Data set: mean nearest-neighbour distance, density and net spin moment per atom of crystals that contain nitrogen

The table below collects the mean nearest-neighbour distance, density and net spin moment per atom for 7 crystals that contain nitrogen. Every value comes from a PBEsol calculation carried out in VASP 6.6.1.

| crystal | structure | mean nearest-neighbour distance (Å) | density (g/cm³) | net moment per atom (μB) |
|---|---|---|---|---|
| CrWN2 | P-6m2 | 2.09 | 12.01 | 0.09 |
| Hf2CrN3 | Immm | 2.15 | 11.84 | 0.36 |
| GdN | rock salt | 2.46 | 9.52 | 3.50 |
| Zr4NbCrN6 | P-3m1 | 2.20 | 7.49 | 0.16 |
| Cr4AlN3 | P6_3/mmc | 2.06 | 5.95 | 0.75 |
| TiCrCN | Cm | 2.05 | 5.82 | 0.00 |
| BaNi2N2O8 | R-3 | 1.59 | 5.02 | 0.00 |

Among the crystals listed, the highest density belongs to CrWN2 (12.01 g/cm³) and the lowest density to BaNi2N2O8 (5.02 g/cm³). Looking at the mean nearest-neighbour distance and the density side by side, the two tend to increase together: a larger mean nearest-neighbour distance mostly comes with a higher density. One departure from this trend is GdN: its mean nearest-neighbour distance of 2.46 Å is larger than that of CrWN2 (2.09 Å), yet its density, 9.52 g/cm³, is lower than the 12.01 g/cm³ of CrWN2. With mean nearest-neighbour distances of 2.09 Å and 2.06 Å, CrWN2 and Cr4AlN3 are almost alike in this respect, yet their densities differ clearly, at 12.01 g/cm³ and 5.95 g/cm³.